We computed volume per atom and density with LAK in VASP for 7 crystals that contain barium, and the table gives the results.

\begin{tabular}{lrr}
\hline
crystal & volume per atom (Å³) & density (g/cm³) \\
\hline
BaGeO3 (cubic perovskite) & 12.528 & 6.84 \\
BaWO3 (cubic perovskite) & 13.629 & 9.00 \\
Ba2TaFeO6 (P4/mmm) & 13.844 & 7.29 \\
Ba2ScTaO6 (P4/mmm) & 14.414 & 6.87 \\
BaSnO3 (cubic perovskite) & 14.464 & 6.98 \\
BaPbO3 (cubic perovskite) & 16.480 & 7.91 \\
Ba4TeSe3 (Pm-3m) & 39.912 & 4.75 \\
\hline
\end{tabular}

The density and the volume per atom appear to vary independently across this table. A useful relation: density equals mean atomic mass over volume per atom. If the mass is in u and the volume in Å³, the factor 1.6605 converts the ratio to g/cm³. In the series BaGeO3 6.84 g/cm³, BaSnO3 6.98 g/cm³, BaPbO3 7.91 g/cm³, only one element changes, moving down its group, and the density rises at every step. At one end of the density range we find BaWO3 with 9.00 g/cm³, and at the other end Ba4TeSe3 with 4.75 g/cm³.